Density of states near the Fermi level and work function across a set of films that contain germanium

We have now calculated the density of states near the Fermi level and work function for 11 films that contain germanium, using PBE+rVV10L in VASP 6.6.1, and the results are collected in the table. For the geometry, we relied on structures relaxed earlier with PBE.

```
crystal            crystal structure                     film  DOS within 0.2 eV of the Fermi level (states/eV per atom)  work function (eV)
LaIrGe3(100)                    I4mm                   11.2 Å                                                        0.4                 4.0
Na2Mn3Al5Ge5(100)                  –  10 Å, Na at the surface                                                        0.5                 2.3
Ni2SiGe(010)                  P2_1/m                    6.9 Å                                                        0.5                 4.7
TiGe2(010)                      Fddd                   10.8 Å                                                        0.5                 4.6
NbGe2(0001)                   P6_222                   11.4 Å                                                        0.8                 4.3
NiGe(100)                       Pnma                   13.5 Å                                                        0.5                 4.7
NiRuGe2(100)                    P2_1                    4.8 Å                                                        0.4                 4.5
Pt4SiGe(010)                    C2/m                    8.0 Å                                                        0.5                 5.1
WMoSi2Ge2(010)                  Amm2                    9.3 Å                                                        0.5                 4.4
PtGe(100)                       Pnma                    8.7 Å                                                        0.5                 4.9
TiVSi3Ge(100)                     C2                    8.3 Å                                                        0.7                 4.4
```

At the top end of the work function column is Pt4SiGe(010) (5.1 eV), and at the bottom end is Na2Mn3Al5Ge5(100) (2.3 eV). Across these crystals, the work function does not follow the density of states near the Fermi level in any obvious direction.